For 8 crystals that contain silicon, we calculated the mean nearest-neighbour distance, minimum optical phonon frequency and maximum zone-centre phonon frequency without LO shift. The calculations used Tersoff and were carried out in LAMMPS 22 Jul 2025. No calculation was needed for the mean atomic mass. The chemical formula fixes it.

```
crystal  structure  mean nearest-neighbour distance (Å)  min. optical phonon at Γ (cm⁻¹)  max. phonon at Γ, no LO shift (cm⁻¹)  mean atomic mass (u)
SiGe7         P3m1                               2.4289                               75                                424.33                  67.1
SiGe3         R-3m                               2.4167                               76                                498.18                  61.5
SiGe3       P2_1/m                               2.4103                              108                                493.54                  61.5
SiGe7         Pmm2                               2.4238                              110                                423.66                  67.1
Si5Ge         P2/m                               2.3581                              118                                529.92                  35.5
Si3Ge       P2_1/m                               2.3662                              128                                527.83                  39.2
Si7Ge           Cm                               2.3562                              143                                529.97                  33.7
Si9Ge          I-4                               2.3566                              191                                531.56                  32.5
```

Of all the crystals here, Si9Ge has the highest maximum zone-centre phonon frequency without LO shift, at 531.56 cm⁻¹. SiGe7 (Pmm2) has the lowest, at 423.66 cm⁻¹. Look down the table, and a pattern appears. A higher mean atomic mass generally goes with a lower maximum zone-centre phonon frequency without LO shift.